The table lists the volume per atom and density of 18 elemental crystals. All values come from calculations with PBE in VASP 6.6.1.

```json
[
  {"crystal": "La", "structure": "P6/mmm", "volume per atom (Å³)": 37.01, "density (g/cm³)": 6.2},
  {"crystal": "Mg", "structure": "P-62m", "volume per atom (Å³)": 30.23, "density (g/cm³)": 1.3},
  {"crystal": "Au", "structure": "Fd-3m", "volume per atom (Å³)": 29.28, "density (g/cm³)": 11.2},
  {"crystal": "Hg", "structure": "P3_221", "volume per atom (Å³)": 28.94, "density (g/cm³)": 11.5},
  {"crystal": "In", "structure": "I4_1/amd", "volume per atom (Å³)": 28.74, "density (g/cm³)": 6.6},
  {"crystal": "Se", "structure": "P4/mbm", "volume per atom (Å³)": 25.21, "density (g/cm³)": 5.2},
  {"crystal": "Cd", "structure": "Cmce", "volume per atom (Å³)": 22.87, "density (g/cm³)": 8.2},
  {"crystal": "Si", "structure": "P6_522", "volume per atom (Å³)": 21.12, "density (g/cm³)": 2.2},
  {"crystal": "Au", "structure": "I4_1/amd", "volume per atom (Å³)": 19.70, "density (g/cm³)": 16.6},
  {"crystal": "Ag", "structure": "Cmce", "volume per atom (Å³)": 18.83, "density (g/cm³)": 9.5},
  {"crystal": "Al", "structure": "Cmmm", "volume per atom (Å³)": 18.77, "density (g/cm³)": 2.4},
  {"crystal": "Nb", "structure": "Pnma", "volume per atom (Å³)": 18.34, "density (g/cm³)": 8.4},
  {"crystal": "Au", "structure": "C2/m", "volume per atom (Å³)": 17.98, "density (g/cm³)": 18.2},
  {"crystal": "Al", "structure": "I4mm", "volume per atom (Å³)": 16.93, "density (g/cm³)": 2.6},
  {"crystal": "Cr", "structure": "I4_1/amd", "volume per atom (Å³)": 12.32, "density (g/cm³)": 7.0},
  {"crystal": "Cr", "structure": "R-3m", "volume per atom (Å³)": 11.88, "density (g/cm³)": 7.3},
  {"crystal": "O", "structure": "P6_3/mmc", "volume per atom (Å³)": 11.04, "density (g/cm³)": 2.4},
  {"crystal": "Be", "structure": "Pmmn", "volume per atom (Å³)": 7.87, "density (g/cm³)": 1.9}
]
```

The density and the volume per atom show no clear relation in this table. A crystal's density is the ratio of its mean atomic mass to its volume per atom. For masses in u and volumes in Å³, the factor 1.6605 converts this ratio to g/cm³. Of all entries, La has the largest volume per atom (37.01 Å³) and Be the smallest volume per atom (7.87 Å³).